Below you will find minimum direct gaps of 12 crystals that contain nickel. The numbers come from HSE06 calculations run in VASP. Structural relaxation was done separately and earlier, with PBEsol. Keep in mind that the mean atomic mass is taken from the formula rather than calculated.

| crystal | mean atomic mass (u) | minimum direct gap (eV) |
|---|---|---|
| CsNaNiF6 (F-43m) | 36.51 | 4.26 |
| Na2NiO2 (P2_1/m) | 27.33 | 3.74 |
| Rb2Ni3S4 (Fmmm) | 52.81 | 2.62 |
| TiNiSi (half-Heusler) | 44.88 | 1.78 |
| NiAs2 (C2/c) | 69.51 | 1.69 |
| HfNiGe (half-Heusler) | 103.27 | 1.68 |
| ScNiP (half-Heusler) | 44.87 | 1.65 |
| YNiSb (half-Heusler) | 89.79 | 1.64 |
| HfNiSi (half-Heusler) | 88.42 | 1.61 |
| TiNiSn (half-Heusler) | 75.09 | 1.58 |
| LaNiSb (half-Heusler) | 106.45 | 1.46 |
| Cs4NiPdBi4 (C2/m) | 153.27 | 1.30 |

Of all the crystals listed, CsNaNiF6 has the largest minimum direct gap (4.26 eV) and Cs4NiPdBi4 the smallest (1.30 eV). In most cases a higher mean atomic mass goes along with a smaller minimum direct gap. The trend breaks for HfNiGe and TiNiSn. With 103.27 u against 75.09 u, the mean atomic mass of HfNiGe is higher, while its minimum direct gap of 1.68 eV is larger than the 1.58 eV of TiNiSn.